In the following table, 14 crystals of four elements are compared by their density of states near the Fermi level and maximum atomic spin moment. These values come from calculations with WC in SIESTA. Calculations of this kind say nothing about whether all of these crystals can be made, and a few of them are known only on paper.

```
crystal             DOS within 0.2 eV of the Fermi level (states/eV per atom)  max. spin moment of an atom (μB)
Mn2Co2Ni3Pd (Pmm2)                                                       1.23                               3.4
In2Co2NiAu (P3m1)                                                        0.88                               1.0
Rb2KVF6 (Fm-3m)                                                          0.75                               1.8
Sr2LiRuO6 (I4/m)                                                         0.55                               0.0
MnFeCoNi (Pmmm)                                                          1.37                               1.8
Sr2HfRuO6 (I4/m)                                                         0.27                               1.3
FeCoNiPt (Pmmm)                                                          0.73                               2.9
Sr2TaFeO6 (P4/mmm)                                                       0.26                               3.3
La2MnCoO6 (R-3)                                                          0.52                               2.8
MnFeCo3Pt3 (R-3m)                                                        1.00                               3.2
FeCoNiPd (Pmmm)                                                          0.77                               2.9
FeCoNiPd (P2/m)                                                          0.91                               2.9
Ca2AgOsO6 (Fm-3m)                                                        0.76                               0.7
Co2Ni3PdRu2 (Pmm2)                                                       1.55                               1.5
```

Among these crystals, the density of states near the Fermi level is highest for Co2Ni3PdRu2 (1.55 states/eV per atom) and lowest for Sr2TaFeO6 (0.26 states/eV per atom). Comparing the density of states near the Fermi level with the maximum atomic spin moment does not show a clear pattern in this table. A mean density of states near the Fermi level of 0.36 states/eV per atom is found for the 3 crystals that contain strontium, while the other crystals have a mean of 0.95 states/eV per atom.